The table below lists the elastic constant C12, shear modulus and mean nearest-neighbour distance of 10 crystals that contain oxygen, calculated with PBEsol+U in the unnamed code.

```
crystal     structure  C12 (GPa)  shear modulus (GPa)  mean nearest-neighbour distance (Å)
CuScO2           R-3m         71                44.56                               1.9059
ScAuO2           R-3m         77                44.07                               2.0480
BaCaHf2O6       Fm-3m         78               101.59                               2.2294
BaCaZr2O6       Fm-3m         79                93.55                               2.2421
Ba2ZrHfO6      P4/mmm         83               101.98                               2.2541
Ba2ZrSnO6      P4/mmm         83                96.87                               2.2368
Ba2ZrTiO6      P4/mmm         92               105.31                               2.1718
TiSiO4          F-43m        105                25.63                               1.6540
Mg3Zn2CdO6       P31m        106                38.40                               1.9920
Sr2TiGeO6       Fm-3m        115               119.81                               2.0670
```

Knowing the elastic constant C12 of a crystal in this table gives no clear indication of its shear modulus. Splitting the table by whether the crystals contain titanium gives a mean elastic constant C12 of 104 GPa for those 3 and 82 GPa for the rest.

Of all entries, Sr2TiGeO6 shows the highest elastic constant C12 and CuScO2 the lowest, with values of 115 GPa and 71 GPa. With an elastic constant C12 of 77 GPa for ScAuO2 and 78 GPa for BaCaHf2O6, the two crystals are almost equal in this respect. Their shear modulus, however, is 44.07 GPa and 101.59 GPa.